The mean nearest-neighbour distance and maximum atomic spin moment tabulated here were calculated for 16 films with (001) faces. The calculations used PBE and were run in GPAW 26.7.0.

| crystal | crystal structure | film | mean nearest-neighbour distance (Å) | max. spin moment of an atom (μB) |
|---|---|---|---|---|
| In5Mo2(001) | – | 13 Å, Mo at the surface | 2.8048 | 1.351 |
| Co(001) | fcc | 5.3 Å | 2.4675 | 1.896 |
| Mn2Fe5(001) | – | 10 Å, Mn at the surface | 2.4602 | 3.431 |
| MnGe(001) | P2_13 | 7.1 Å | 2.4511 | 3.005 |
| Fe3Co2(001) | – | 7 Å, Co at the surface | 2.4173 | 2.575 |
| Ni(001) | fcc | 3.5 Å | 2.4027 | 0.774 |
| Fe2CoNi(001) | Cmcm | 4.1 Å | 2.3800 | 2.909 |
| Fe(001) | Fd-3m | 6.1 Å | 2.3733 | 2.928 |
| V4GaS8(001) | F-43m | 4.9 Å | 2.3011 | 0.699 |
| MnP(001) | – | 9 Å, P at the surface | 2.2816 | 2.320 |
| MnFeO2(001) | I4_1/amd | 6.7 Å | 2.1525 | 4.158 |
| SrFePbO4(001) | – | 12 Å, Pb at the surface | 2.0931 | 2.703 |
| SrCaMnO4(001) | – | 12 Å, Ca at the surface | 2.0830 | 2.617 |
| NaMnF4(001) | P2_1/c | 5.6 Å | 1.9169 | 3.590 |
| NiWO4(001) | P2/c | 7.4 Å | 1.8429 | 1.573 |
| VO2(001) | rutile | 4.3 Å | 1.8171 | 0.821 |

At 4.158 μB, the maximum atomic spin moment of MnFeO2(001) exceeds that of every other entry, and at 0.699 μB, the maximum atomic spin moment of V4GaS8(001) is below all the rest. Within this set, knowing the mean nearest-neighbour distance of a crystal says little about its maximum atomic spin moment.